**Magnesium vacancies, computed maximum shift of a host atom and outward shift of the neighbours**

For 11 magnesium vacancies, the maximum shift of a host atom and outward shift of the neighbours were calculated with PBE using GPAW. The results are collected in the following table.

```
crystal     crystal structure                                                               defect  max. shift of a host atom (Å)  mean outward shift of neighbours (Å)
LiMgH3                    R3c                                         Mg vacancy, cell of 69 atoms                           0.40                                   0.1
Mg2Sn            antifluorite                                         Mg vacancy, cell of 23 atoms                           0.06                                   0.0
MgGeP2                  I-42d                                         Mg vacancy, cell of 31 atoms                           0.14                                  −0.1
MgCu2             cubic Laves                                         Mg vacancy, cell of 23 atoms                           0.21                                   0.0
Mg2SnPb3S6               P3m1                           Mg vacancy (site 1 of 2), cell of 35 atoms                           0.36                                   0.2
Li2Mg3As2S             P4/mmm                           Mg vacancy (6-fold site), cell of 31 atoms                           0.22                                   0.2
MgZnF4                   Cmmm  Mg vacancy, −2% biaxial strain in the (001) plane, cell of 23 atoms                           0.16                                   0.1
Mg2GeSnO6                  R3                           Mg vacancy (site 2 of 2), cell of 39 atoms                           0.28                                   0.1
MgZnO2                 Pmn2_1                                         Mg vacancy, cell of 31 atoms                           0.45                                   0.3
MgGeO3                     Cm                           Mg vacancy (6-fold site), cell of 29 atoms                           0.43                                   0.2
Mg3ZnF8                  Pmmm                           Mg vacancy (site 3 of 3), cell of 35 atoms                           0.20                                   0.2
```

On the whole, the maximum shift of a host atom is larger where the outward shift of the neighbours is larger, though the tendency is not strict. Comparing the Mg vacancy in Mg3ZnF8 with the Mg vacancy in LiMgH3 gives a counterexample. The outward shift of the neighbours is larger for the Mg vacancy in Mg3ZnF8 (0.2 Å against 0.1 Å), while the maximum shift of a host atom is smaller (0.20 Å against 0.40 Å). The Mg vacancy in MgZnO2 shows the largest maximum shift of a host atom, 0.45 Å, whereas the Mg vacancy in Mg2Sn shows the smallest, 0.06 Å.